### Computed minimum direct gap, width of the top valence band and shortest interatomic distance for a set of crystals with the antifluorite structure

This table contains 6 crystals with the antifluorite structure. For each, the minimum direct gap, width of the top valence band and shortest interatomic distance were calculated with PBEsol in the unnamed code.

```
crystal,minimum direct gap (eV),top valence band width (eV),shortest distance (Å)
Mg2Ge,1.0,2.7,2.76
K2Te,2.2,0.1,3.50
K2Se,2.3,0.2,3.29
K2S,2.6,0.2,3.18
Li2Se,3.4,1.9,2.57
Li2S,4.2,1.9,2.45
```

In the table, the minimum direct gap of Li2S (4.2 eV) is the largest, and that of Mg2Ge (1.0 eV) the smallest. As a tendency, the crystals with the larger shortest interatomic distances have the smaller minimum direct gaps.

K2Se and Mg2Ge depart from this tendency. The shortest interatomic distance of K2Se is larger (3.29 Å against 2.76 Å), but its minimum direct gap is larger (2.3 eV against 1.0 eV). Replacing one element by the next one down its group gives the series K2S 2.6 eV, K2Se 2.3 eV, K2Te 2.2 eV. The minimum direct gap decreases at each step.